Calculated mean nearest-neighbour distances for crystals of space group P1

Calculated mean nearest-neighbour distances for 14 crystals of space group P1 are tabulated here. Method: GFN1-xTB, program: tblite. Mean atomic mass comes from the formula alone, not from the calculations.

| crystal | mean atomic mass (u) | mean nearest-neighbour distance (Å) |
|---|---|---|
| Al5Ga3As8 | 58.97 | 2.431 |
| In5AsP3N | 75.60 | 2.449 |
| Al2Ga3InAs4P2 | 61.63 | 2.411 |
| TaW2MoS8 | 75.09 | 2.416 |
| Al3InAs2P2 | 50.94 | 2.397 |
| GaAlAs2 | 61.64 | 2.436 |
| In4SbAsP2 | 89.74 | 2.610 |
| Si8GeSnC10 | 26.81 | 1.927 |
| In12Bi2SbAs3P6 | 97.01 | 2.638 |
| B4AsPN2 | 22.14 | 1.637 |
| Si3Ge5SnPb | 77.33 | 2.495 |
| Si10GeSnC8 | 28.41 | 1.893 |
| Zr3HfSe8 | 90.33 | 2.666 |
| Al3Ga2InAs2P4 | 50.75 | 2.406 |

Zr3HfSe8 has the largest mean nearest-neighbour distance (2.666 Å), B4AsPN2 the smallest (1.637 Å). Crystals with a higher mean atomic mass mostly have a larger mean nearest-neighbour distance. Not every pair follows this. For Al2Ga3InAs4P2 the mean atomic mass is 61.63 u, for Al5Ga3As8 it is 58.97 u, yet the mean nearest-neighbour distance of Al2Ga3InAs4P2, at 2.411 Å, is smaller than the 2.431 Å of Al5Ga3As8.